Mean nearest-neighbour distance and surface energy for a set of films that contain aluminium

For 11 films that contain aluminium, the table gives mean nearest-neighbour distance and surface energy as calculated with PET-OMat-S in UPET.

```
crystal          crystal structure    film  mean nearest-neighbour distance (Å)  surface energy (J/m²)
AlIn2SbAs2(010)               Imm2   4.3 Å                                2.590                  0.400
AlBAs2(11-20)                  R3m   5.6 Å                                2.162                  0.642
LaAl4Co(001)                  Pmma  20.8 Å                                2.562                  0.943
Sc3AlN4(100)                I4/mmm   8.8 Å                                2.109                  1.041
InAlN2(11-20)                 P3m1   8.3 Å                                1.931                  1.333
Mn2AlGa(110)                  Pmmm  10.9 Å                                2.606                  1.408
Al2Ru(10-10)             CdI2 type  19.8 Å                                2.541                  1.525
TaAl(11-20)                   R-3m   5.8 Å                                2.730                  1.751
Sc2AlInN4(010)                C2/m   6.4 Å                                2.017                  1.882
AlFe3(110)                   Fm-3m   6.1 Å                                2.452                  2.144
GaAlN2(11-20)                 R-3m   8.8 Å                                1.972                  2.240
```

The mean nearest-neighbour distance is largest for TaAl(11-20) and smallest for InAlN2(11-20), at 2.730 Å and 1.931 Å. Sorting by mean nearest-neighbour distance leaves the surface energy without any clear pattern.